### Calculated shear modulus, density, elastic constant C11 and elastic constant C44: crystals of the Cu3Au type

Let me start with what is in the table: 10 crystals of the Cu3Au type and their shear modulus, density, elastic constant C11 and elastic constant C44, each value from a LAMMPS calculation with EAM.

\begin{tabular}{lrrrr}
\hline
crystal & shear modulus (GPa) & density (g/cm³) & C11 (GPa) & C44 (GPa) \\
\hline
AgAu3 & 32.2 & 17.26 & 179.2 & 49 \\
Ti3Ag & 31.0 & 5.80 & 120.1 & 51 \\
FeAu3 & 46.7 & 17.32 & 218.1 & 66 \\
FeAg3 & 46.6 & 9.85 & 169.0 & 66 \\
FeCu3 & 40.5 & 8.58 & 152.0 & 73 \\
Co3Au & 53.2 & 12.30 & 211.7 & 81 \\
AgPt3 & 64.9 & 19.10 & 316.7 & 84 \\
CoPd3 & 62.3 & 11.25 & 252.1 & 90 \\
NiCu3 & 61.1 & 8.92 & 177.2 & 91 \\
Ni3Pd & 62.6 & 9.76 & 204.1 & 92 \\
\hline
\end{tabular}

If we look down the density column, AgPt3 has the highest density, 19.10 g/cm³, while Ti3Ag has the lowest density, 5.80 g/cm³. Most of the time, the crystal with the higher density is also the one with the higher elastic constant C11.

One exception is AgAu3 against CoPd3: AgAu3 has the higher density (17.26 g/cm³ against 11.25 g/cm³), yet its elastic constant C11 is lower, 179.2 GPa against 252.1 GPa. For FeCu3 8.58 g/cm³, FeAg3 9.85 g/cm³, FeAu3 17.32 g/cm³, where one element steps down a group, the density increases from each crystal to the next. If we take just the 3 crystals that contain gold, their density averages 15.63 g/cm³, against 10.47 g/cm³ for the other crystals.